Calculated effective hole mass, minimum direct gap and effective electron mass for crystals of four elements

Here we list effective hole mass, minimum direct gap and effective electron mass for 8 crystals of four elements. The calculations used PBEsol and were run in GPAW. The crystal structures were relaxed with r2SCAN before these calculations. Unlike the other values, the mean atomic mass does not come from the calculations. It is fixed by the formula. Whether a crystal can be made is not shown by these calculations. Some entries are known only in theory.

```
crystal,hole mass (mₑ),minimum direct gap (eV),electron mass (mₑ),mean atomic mass (u)
CaHfAl2O6 (R32),0.92,3.92,0.72,36.85
Mg2GeSn2O8 (C2/m),6.38,1.70,0.28,37.43
Si2GePbO8 (P3m1),2.72,1.38,0.64,38.67
SrHfAl2O6 (P4/mmm),1.79,2.72,0.55,41.61
Zn2AlCuS4 (I-42m),0.59,1.58,0.18,43.69
AlCuSeS (P-4),0.53,1.29,0.16,50.39
GaCuSeS (P-4),0.22,0.44,0.07,61.08
TiCdCu2Se4 (I-42m),1.57,0.58,0.81,75.41
```

The largest minimum direct gap belongs to CaHfAl2O6 (3.92 eV). The smallest minimum direct gap belongs to GaCuSeS (0.44 eV). Sorting by mean atomic mass roughly reverses the order by minimum direct gap. Crystals with a higher mean atomic mass mostly have a smaller minimum direct gap. Compare SrHfAl2O6 and Mg2GeSn2O8. SrHfAl2O6 has the higher mean atomic mass, 41.61 u against 37.43 u. But its minimum direct gap is larger, 2.72 eV against 1.70 eV. Mean minimum direct gap: 0.77 eV for the 3 crystals that contain selenium, 2.26 eV for the others.